# Table of degree of spin polarisation near the Fermi level, density of states near the Fermi level and net spin moment per atom for crystals that contain sulfur

We calculated the degree of spin polarisation near the Fermi level, density of states near the Fermi level and net spin moment per atom of 11 crystals that contain sulfur with PBE, using CP2K. The results are listed below. The geometries used here come from earlier relaxations with PBE+D3(BJ).

```
crystal   structure  degree of spin polarisation (%)  DOS within 0.2 eV of the Fermi level (states/eV per atom)  net moment per atom (μB)
VS2            Imma                            92.93                                                      0.318                     0.333
VPtS4          C2/m                            72.31                                                      0.357                     0.191
HfVS4          P2/m                            89.64                                                      0.437                     0.170
VPtS4          P2/m                            68.47                                                      0.439                     0.187
HfVS4          C2/m                            89.03                                                      0.445                     0.169
ZrVS4          P2/m                            86.68                                                      0.484                     0.170
VCrS4          P2/m                             7.47                                                      0.551                     0.304
TiWTeS3        P3m1                            45.84                                                      0.574                     0.077
ReMoSe3S       P3m1                             6.94                                                      0.585                     0.033
NbReS4        P-6m2                             9.05                                                      0.706                     0.030
RuS2      CdI2 type                            19.36                                                      1.148                     0.181
```

The density of states near the Fermi level ranges from 0.318 states/eV per atom for VS2 to 1.148 states/eV per atom for RuS2. Compared pair by pair, the crystal whose degree of spin polarisation near the Fermi level is higher usually has the lower density of states near the Fermi level. The tendency does not hold for HfVS4 (C2/m) and VPtS4 (C2/m). Although HfVS4 (C2/m) has a higher degree of spin polarisation near the Fermi level (89.03 % against 72.31 %), its density of states near the Fermi level of 0.445 states/eV per atom is higher than the 0.357 states/eV per atom of VPtS4 (C2/m).